# Calculated Young's modulus, formation energy and volume per atom for crystals that contain indium

The table lists Young's modulus, formation energy and volume per atom for 9 crystals that contain indium. All values were calculated at the PBE level with VASP.

| crystal | structure | Young's modulus (GPa) | formation energy (eV/atom) | volume per atom (Å³) |
|---|---|---|---|---|
| AlGaIn4Sb6 | P3m1 | 52.49 | -0.12 | 34.36 |
| ScGa2InO6 | P-3m1 | 200.66 | -2.20 | 11.70 |
| AlGaIn2As4 | P-42m | 75.58 | -0.31 | 26.46 |
| Al3InSb2As2 | Cmm2 | 75.76 | -0.25 | 28.16 |
| InNi | CsCl type | 105.74 | -0.10 | 15.69 |
| Mg2MnIn | Heusler | 35.51 | 0.15 | 20.10 |
| AlIn3N4 | Pmmm | 267.71 | 0.06 | 11.98 |
| Na3In | Fm-3m | 12.77 | -0.05 | 29.96 |
| InCuSeS | Cc | 61.03 | -0.46 | 23.58 |

Of all entries, AlIn3N4 has the highest Young's modulus, at 267.71 GPa, and Na3In the lowest, at 12.77 GPa. Crystals with a larger volume per atom tend to have a lower Young's modulus. Al3InSb2As2 and Mg2MnIn do not follow this tendency. The volume per atom of Al3InSb2As2 is larger (28.16 Å³ vs. 20.10 Å³), yet its Young's modulus is higher than that of Mg2MnIn (75.76 GPa vs. 35.51 GPa).